Worked example: the outward shift of the neighbours and maximum shift of a host atom of germanium vacancies in crystals that contain germanium

We begin with a table of 10 germanium vacancies in crystals that contain germanium. It shows the outward shift of the neighbours and maximum shift of a host atom of each crystal, calculated in GPAW with r2SCAN.

```
crystal	crystal structure	defect	mean outward shift of neighbours (Å)	max. shift of a host atom (Å)
SiGe3	P3m1	Ge vacancy (site 5 of 6), cell of 31 atoms	-0.614	2.284
Si10Ge12SnPb	P1	Ge vacancy (site 6 of 12), cell of 23 atoms	-0.484	1.959
Si4Ge5Sn2C	Cm	Ge vacancy (site 2 of 5), cell of 23 atoms	-0.459	1.751
Si3Ge2	R-3m	Ge vacancy (next to 4 Ge), cell of 29 atoms	-0.363	0.410
SiGeSn	P3m1	Ge vacancy (next to 4 Sn), cell of 23 atoms	-0.245	0.410
Si5Ge	Imm2	Ge vacancy, cell of 29 atoms	-0.239	0.488
SiGe2	P3m1	Ge vacancy (site 2 of 8), cell of 35 atoms	-0.237	0.286
SiGe	zinc blende	Ge vacancy, cell of 53 atoms	-0.169	0.169
Si7Ge	P-43m	Ge vacancy, cell of 31 atoms	-0.114	0.114
Si13Ge3	R3m	Ge vacancy (site 3 of 3), cell of 31 atoms	-0.083	0.438
```

There is a general tendency for the outward shift of the neighbours to be smaller where the maximum shift of a host atom is larger. The tendency does not hold for every pair. Compare the Ge vacancy in Si13Ge3 and the Ge vacancy in SiGe2: the Ge vacancy in Si13Ge3 has the larger maximum shift of a host atom (0.438 Å against 0.286 Å), while its outward shift of the neighbours is larger (-0.083 Å against -0.237 Å).